Calculations with MACE-MPA-0 in MACE were carried out for 13 crystals of space group P4/m. The table gives the resulting density and volume per atom. The column for mean atomic mass requires no calculation of the kind described above. It is determined by the formula.

```
crystal     mean atomic mass (u)  density (g/cm³)  volume per atom (Å³)
HfTi5Sn4                      89              7.6                 19.62
Fe5Rh4Ir                      88             10.7                 13.72
MoTe3O12                      42              5.2                 13.39
Sr2HfTiO6                     50              6.3                 13.10
Li2WPbO6                      50              6.6                 12.56
Li2ZrWO6                      38              5.2                 12.23
Sc8AlInN10                    32              4.7                 11.30
VCrNi8                        57              8.5                 11.14
Li2TaVO6                      34              5.2                 10.87
FeCoMo4B4                     54              8.7                 10.31
CaZrB4C4                      22              3.9                  9.58
CaHfB4C4                      31              5.5                  9.36
CaTiB4C4                      18              3.2                  9.34
```

In most cases, a crystal with a higher density also has a higher mean atomic mass. FeCoMo4B4 and HfTi5Sn4 run against this tendency. FeCoMo4B4 has the higher density of the two (8.7 g/cm³ against 7.6 g/cm³), yet its mean atomic mass is lower (54 u against 89 u). Although the atoms of HfTi5Sn4 are heavier, it is the less dense of the two because they occupy more room: the volume per atom is 19.62 Å³ for HfTi5Sn4 against 10.31 Å³ for FeCoMo4B4.